Crystals of four elements: shear modulus and Debye temperature

The following table gives shear modulus and Debye temperature for 12 crystals of four elements. Each value is a calculated one. The method is PET-OMAD-S, and the program is UPET 0.3.1.

```
crystal               shear modulus (GPa)  elastic Debye temperature (K)
Sc4AlInSb6 (Cm)                       6.0                            123
Rb2TiBr2Cl4 (Imm2)                    7.0                            157
Cd8Te3SeS4 (P3m1)                    12.7                            168
Cs2Cd2Br5Cl (I4/mmm)                 13.8                            177
Mg2Cd2SeS3 (Cm)                      15.3                            232
AlIn6As2P5 (I4mm)                    28.1                            266
Mg6Te3Se2S (P-62m)                   25.2                            281
Mg4Ni3AgSb4 (P-43m)                  40.1                            314
MgSiAsP (I2_12_12_1)                 26.0                            351
Al4As2PN (R3m)                       29.7                            375
TiNb3Si2C6 (P3m1)                    65.4                            520
Zr2HfSi3N8 (P1)                      76.2                            536
```

The Debye temperature is highest for Zr2HfSi3N8, at 536 K. It is lowest for Sc4AlInSb6, at 123 K. There is a trend between the Debye temperature and the shear modulus. Crystals with a higher Debye temperature mostly show a higher shear modulus.

Mg6Te3Se2S and AlIn6As2P5 break the pattern. The Debye temperature is 281 K for Mg6Te3Se2S and 266 K for AlIn6As2P5. The shear modulus is 25.2 GPa for Mg6Te3Se2S and 28.1 GPa for AlIn6As2P5, so that of Mg6Te3Se2S is lower. The 3 crystals that contain silicon have a mean Debye temperature of 469 K. The others have a mean of 233 K.